## Crystals of space group R-3m that contain silicon: density of states near the Fermi level and mean nearest-neighbour distance from calculations

Each row is one of 10 crystals of space group R-3m that contain silicon, and the columns give the density of states near the Fermi level and mean nearest-neighbour distance. The numbers are calculated, using LDA as implemented in VASP.

| crystal | DOS within 0.2 eV of the Fermi level (states/eV per atom) | mean nearest-neighbour distance (Å) |
|---|---|---|
| TiTaSi2 | 0.60 | 2.505 |
| Zr2NiRuSi2 | 0.39 | 2.486 |
| TiWSi2 | 0.58 | 2.485 |
| TiMoSi2 | 0.61 | 2.478 |
| NiPt2IrSi2 | 0.60 | 2.391 |
| CoNiSi2Ge2 | 0.20 | 2.329 |
| CoPtSi4 | 0.18 | 2.309 |
| CoPdSi4 | 0.17 | 2.306 |
| CoNiSi4 | 0.18 | 2.279 |
| Si2CN | 0.15 | 2.034 |

- If you scan the mean nearest-neighbour distance column, the top value belongs to TiTaSi2 with 2.505 Å and the bottom value to Si2CN with 2.034 Å.
- If you sort by mean nearest-neighbour distance, the density of states near the Fermi level tends to climb along with it. It is a tendency, not a strict rule.
- Not every pair fits. For Zr2NiRuSi2 the mean nearest-neighbour distance is 2.486 Å and for NiPt2IrSi2 it is 2.391 Å, so Zr2NiRuSi2 is ahead there. Its density of states near the Fermi level, however, is lower: 0.39 states/eV per atom for Zr2NiRuSi2, 0.60 states/eV per atom for NiPt2IrSi2.
- Going down a group gives a clean trend here: CoNiSi4 2.279 Å, CoPdSi4 2.306 Å, CoPtSi4 2.309 Å. The mean nearest-neighbour distance goes up each time.
- Zr2NiRuSi2 and TiWSi2 have nearly the same mean nearest-neighbour distance, 2.486 Å and 2.485 Å, but their density of states near the Fermi level differs clearly: 0.39 states/eV per atom against 0.58 states/eV per atom.

Keep in mind that a calculation of this kind cannot show whether each of these crystals can actually be made. Some of them exist only on paper.